## Listing of volume per atom and density for crystals that contain indium

Runs with PBEsol+U in Quantum ESPRESSO give the volume per atom and density of 8 crystals that contain indium shown below. Mean atomic masses come from the chemical formulas, not from the calculations.

| crystal | volume per atom (Å³) | density (g/cm³) | mean atomic mass (u) |
|---|---|---|---|
| InCuSe2 (P6_3/mmc) | 26.2 | 5.3 | 84.08 |
| InCuSe2 (I-42d) | 24.3 | 5.7 | 84.08 |
| ScIn2Cu3O6 (P-3m1) | 13.3 | 5.9 | 46.77 |
| AlIn2Cu3O6 (P-3m1) | 12.4 | 6.1 | 45.27 |
| GaIn2Cu3O6 (P-3m1) | 12.7 | 6.4 | 48.83 |
| InCuO2 (R-3m) | 13.7 | 6.4 | 52.59 |
| InCuO2 (P6_3/mmc) | 13.7 | 6.4 | 52.59 |
| InGaZnO4 (R3m) | 11.7 | 6.4 | 44.85 |

Of all entries, InGaZnO4 shows the smallest volume per atom, 11.7 Å³, and InCuSe2 (P6_3/mmc) the largest volume per atom, 26.2 Å³. A higher mean atomic mass mostly goes with a larger volume per atom. Not every pair follows the rule. The mean atomic mass of GaIn2Cu3O6 is higher than that of ScIn2Cu3O6, 48.83 u against 46.77 u, yet its volume per atom, 12.7 Å³, is smaller than that of ScIn2Cu3O6, 13.3 Å³.